# Calculated defect formation energy, outward shift of the neighbours and maximum shift of a host atom for tantalum vacancies in crystals that contain carbon

The table lists defect formation energy, outward shift of the neighbours and maximum shift of a host atom for 9 tantalum vacancies in crystals that contain carbon. All values were calculated with PET-OMAD-S in UPET.

| crystal | crystal structure | defect | defect formation energy (eV) | mean outward shift of neighbours (Å) | max. shift of a host atom (Å) |
|---|---|---|---|---|---|
| HfTa2NbC3 | R3m | Ta vacancy (6-fold site), cell of 27 atoms | 6.5 | 0.0 | 0.086 |
| ZrTa5C6 | P-3m1 | Ta vacancy (site 1 of 3), cell of 35 atoms | 5.9 | 0.0 | 0.070 |
| TiTa2C3 | P-3m1 | Ta vacancy, cell of 23 atoms | 5.7 | 0.0 | 0.068 |
| Ta2NbC3 | P-6m2 | Ta vacancy (site 1 of 3), cell of 35 atoms | 5.3 | 0.1 | 0.095 |
| TaNbC2 | P-6m2 | Ta vacancy, cell of 35 atoms | 4.9 | 0.2 | 0.316 |
| TaNb2WC2 | P3m1 | Ta vacancy, cell of 23 atoms | 4.8 | 0.0 | 0.076 |
| TaC | P6_3mc | Ta vacancy (site 1 of 2), cell of 31 atoms | 4.3 | 0.1 | 0.146 |
| Ta6CN2 | P312 | Ta vacancy, cell of 26 atoms | 3.3 | 0.0 | 0.130 |
| TaSiSnC | Pmm2 | Ta vacancy, cell of 31 atoms | 1.1 | 0.1 | 0.432 |

- Maximum shift of a host atom and defect formation energy tend to move in opposite directions. Where the maximum shift of a host atom is larger, the defect formation energy is mostly lower.
- One exception is the Ta vacancy in HfTa2NbC3 compared with the Ta vacancy in TiTa2C3. The maximum shift of a host atom of the Ta vacancy in HfTa2NbC3 is larger (0.086 Å against 0.068 Å). Its defect formation energy, 6.5 eV, is still higher than the 5.7 eV of the Ta vacancy in TiTa2C3.
- The Ta vacancy in HfTa2NbC3 has the highest defect formation energy in the table, at 6.5 eV. The Ta vacancy in TaSiSnC has the lowest defect formation energy, at 1.1 eV.

Two points about the defects. They are neutral, and their energies assume atoms are exchanged with the pure elements.